# Crystals of space group Amm2 that contain aluminium: density of states near the Fermi level and lattice parameter a

Density of states near the Fermi level and lattice parameter a of 7 crystals of space group Amm2 that contain aluminium, from LDA calculations in the unnamed code.

```
crystal,DOS within 0.2 eV of the Fermi level (states/eV per atom),a (Å)
TiNbAl4,0.41,3.9137
TiAl4W,0.60,3.9781
TiAl4Mo,0.62,3.8833
TiTaAl4,0.41,3.9304
AlCuTe2,0.23,3.7122
NaAlTe2,0.38,3.8564
AlAgTe2,0.23,3.8580
```

Lattice parameter a and density of states near the Fermi level tend to rise together in this table. For TiTaAl4 the lattice parameter a is larger than for TiAl4Mo (3.9304 Å, 3.8833 Å), but the density of states near the Fermi level is lower (0.41 states/eV per atom, 0.62 states/eV per atom).